I calculated the volume per atom and net spin moment per atom outside the frozen 4f shells of 7 crystals of space group Immm with PBE, using VASP, and collect the results in the table below. The mean atomic mass is given for reference and comes from the chemical formula, not from any calculation.

| crystal | volume per atom (Å³) | net moment per atom, without frozen 4f (μB) | mean atomic mass (u) |
|---|---|---|---|
| NdMn6Pb6 | 21.50 | 0.00 | 132 |
| Tm6Ni2Sb | 24.41 | 0.00 | 139 |
| Tb6Co2Sn | 25.44 | 0.00 | 132 |
| Pr3Ni4Pb4 | 22.53 | 0.00 | 135 |
| LaPrNi2Ge4 | 19.29 | 0.00 | 86 |
| Er3V9Pd2 | 17.55 | 0.00 | 84 |
| Nd3Ga9Ni2 | 18.77 | 0.00 | 84 |

The volume per atom and the mean atomic mass broadly go together in this table. A larger volume per atom usually comes with a higher mean atomic mass. I find a departure from this tendency in Tb6Co2Sn and Pr3Ni4Pb4. The volume per atom is 25.44 Å³ for Tb6Co2Sn and 22.53 Å³ for Pr3Ni4Pb4, so it is larger for Tb6Co2Sn, yet the mean atomic mass of Tb6Co2Sn, 132 u, is lower than the 135 u of Pr3Ni4Pb4.